This entry collects calculated values of the elastic constant C44, bulk modulus and density for 17 crystals of three elements. All calculations were carried out in the unnamed plane-wave code at the PBEsol level.

| crystal | structure | C44 (GPa) | bulk modulus (GPa) | density (g/cm³) |
|---|---|---|---|---|
| Cd4SeS3 | P3m1 | 14 | 58.6 | 5.08 |
| BaReF6 | R-3m | 19 | 54.8 | 6.16 |
| ScGa3O6 | R-3 | 60 | 171.7 | 5.43 |
| Ta2Al5Rh | P4/mmm | 90 | 152.1 | 8.04 |
| LuPd4P2 | P4_2/mnm | 68 | 167.8 | 10.21 |
| Y6Al2C | Fm-3m | 50 | 62.9 | 4.51 |
| Ca3NbO4 | Pm-3m | 76 | 148.7 | 4.65 |
| Y3Mg2Zn | P-3m1 | 21 | 48.8 | 4.25 |
| BaHfZn2 | P4/mmm | 34 | 57.2 | 8.20 |
| BaZn2Ni | R3m | 7 | 54.3 | 6.24 |
| AlInP2 | I-42d | 51 | 76.8 | 3.72 |
| K2WCl6 | Fm-3m | 10 | 16.6 | 3.47 |
| AlIn2Sb3 | P-3m1 | 33 | 59.2 | 6.62 |
| Ga2InAs3 | I-4m2 | 45 | 63.2 | 5.42 |
| ScGaN2 | P4/mmm | 155 | 208.0 | 5.68 |
| TiTaSi | P-62m | 122 | 191.1 | 9.24 |
| Mg3Cu3As4 | P-43m | 11 | 71.9 | 4.79 |

The highest elastic constant C44 in the table belongs to ScGaN2 (155 GPa), the lowest to BaZn2Ni (7 GPa). A tendency can be seen for the elastic constant C44 to be higher in those crystals whose bulk modulus is higher.

Mg3Cu3As4 and BaHfZn2 illustrate that the relation is not strict: Mg3Cu3As4 has the higher bulk modulus of the two (71.9 GPa against 57.2 GPa), yet the lower elastic constant C44 (11 GPa against 34 GPa). For the subset of 3 crystals that contain gallium, the average elastic constant C44 amounts to 87 GPa, whereas the other crystals give an average of 43 GPa.